The table below lists the gap between filled and empty levels and maximum atomic spin moment of 8 point defects in crystals that contain silicon, as calculated with PBEsol in VASP 6.6.1.

| crystal | crystal structure | defect | gap between filled and empty levels (eV) | max. spin moment of an atom (μB) |
|---|---|---|---|---|
| SiGe5N8 | Cc | Ge vacancy (site 5 of 5), cell of 27 atoms | 0.00 | 0.6 |
| ZnSiO3 | R3m | 8.33% N | 0.27 | 0.5 |
| Mg2SiSnN4 | I-4 | Cu-doped, cell of 32 atoms | 0.00 | 0.5 |
| SiGeSnN4 | Pm | 6.25% C | 0.73 | 0.4 |
| YTaSi2O8 | I-4m2 | Ta-on-Si antisite (site 2 of 2), cell of 36 atoms | 0.03 | 0.2 |
| Si2SnO6 | C2 | Ga-doped, cell of 36 atoms | 0.00 | 0.1 |
| Mg2SiO4 | spinel | Al-doped, cell of 28 atoms | 0.00 | 0.1 |
| ZrHf2Si3N8 | P1 | N vacancy (site 1 of 8), cell of 27 atoms | 0.16 | 0.1 |

For this set, the maximum atomic spin moment and the gap between filled and empty levels appear to be unrelated.